### Crystals of space group P-3m1 that contain arsenic, calculated band gaps

This table covers 9 crystals of space group P-3m1 that contain arsenic. Listed are band gaps, calculated at the LDA level with FLEUR MaX-R8.1. All structures had been relaxed with PBEsol before these calculations. Unlike the other columns, mean atomic mass follows from the formula alone.

```
crystal,mean atomic mass (u),band gap (eV)
Bi2AsTe3,146,0.0
CaCd2As2,83,0.2
AlIn2As3,80,0.0
SrZn2As2,74,0.2
As3Se2S,69,0.0
CaZn2As2,64,0.3
SrMg2As2,57,1.2
CaMg2As2,48,1.1
CaBe2As2,42,0.6
```

In most pairs of crystals, the one with the larger band gap has the lower mean atomic mass. CaCd2As2 and As3Se2S run against this tendency. CaCd2As2 has the larger band gap, 0.2 eV against 0.0 eV, yet its mean atomic mass is higher: 83 u against 69 u.

With LDA, calculated band gaps tend to fall below measured values.